The table below lists the density of states near the Fermi level, density, mean nearest-neighbour distance and Fermi velocity of 10 crystals of two elements, calculated with PBEsol in CP2K.

| crystal | DOS within 0.2 eV of the Fermi level (states/eV per atom) | density (g/cm³) | mean nearest-neighbour distance (Å) | mean Fermi velocity (×10⁵ m/s) |
|---|---|---|---|---|
| RuSi (NiAs type) | 0.53 | 7.58 | 2.423 | 2.383 |
| Al2Pd (antifluorite) | 0.38 | 5.16 | 2.559 | 10.604 |
| ScGe (Cmcm) | 0.50 | 5.18 | 2.687 | 4.546 |
| Nb3Ag (P2/m) | 0.73 | 9.17 | 2.699 | 4.168 |
| TiAl3 (I4/mmm) | 0.43 | 3.40 | 2.709 | 4.648 |
| AlPd3 (Cu3Au type) | 0.81 | 9.99 | 2.730 | 3.531 |
| HfRu3 (Cu3Au type) | 1.12 | 13.39 | 2.764 | 4.537 |
| NbAl (Cmmm) | 0.46 | 6.03 | 2.798 | 5.360 |
| LiPb (Fd-3m) | 0.42 | 6.89 | 3.224 | 6.661 |
| LaMg (CsCl type) | 1.00 | 4.38 | 3.425 | 3.661 |

As a rule, the density of states near the Fermi level goes down as the Fermi velocity goes up, though not in every case. HfRu3 does not fit this tendency. Its Fermi velocity is higher than that of RuSi (4.537 ×10⁵ m/s against 2.383 ×10⁵ m/s), yet its density of states near the Fermi level is higher (1.12 states/eV per atom against 0.53 states/eV per atom).